**Crystals of space group F-43m that contain oxygen, calculated density and lattice parameter a**

Listed below are 8 crystals of space group F-43m that contain oxygen with their density and lattice parameter a, as computed with CHGNet 0.3.0 in the chgnet package. Unlike the other columns, the mean atomic mass is obtained directly from the formula and not from the calculations.

```
crystal     mean atomic mass (u)  density (g/cm³)   a (Å)
Mg4TiSnO8                     28             4.12  8.5828
Mn3O4                         33             4.60  8.7074
TiZn4SiO8                     33             5.19  8.4163
Ni4SiGeO8                     33             5.52  8.2332
CaCdCo4O8                     37             5.54  8.5195
BaNaTiBiO6                    51             6.17  8.2036
NaLuCo4O8                     40             6.19  8.4487
NaLaTaRuO6                    54             7.06  7.9787
```

Of the crystals listed, Mn3O4 has the largest lattice parameter a (8.7074 Å) and NaLaTaRuO6 the smallest (7.9787 Å). The table shows a tendency for the density and the lattice parameter a to vary in opposite directions. Contrary to this tendency, the lattice parameter a of CaCdCo4O8 (8.5195 Å) is larger than that of TiZn4SiO8 (8.4163 Å), even though the density of CaCdCo4O8 (5.54 g/cm³) is higher than that of TiZn4SiO8 (5.19 g/cm³). Among the crystals, the 3 that contain sodium average 8.2103 Å in lattice parameter a, against 8.4918 Å for the remainder.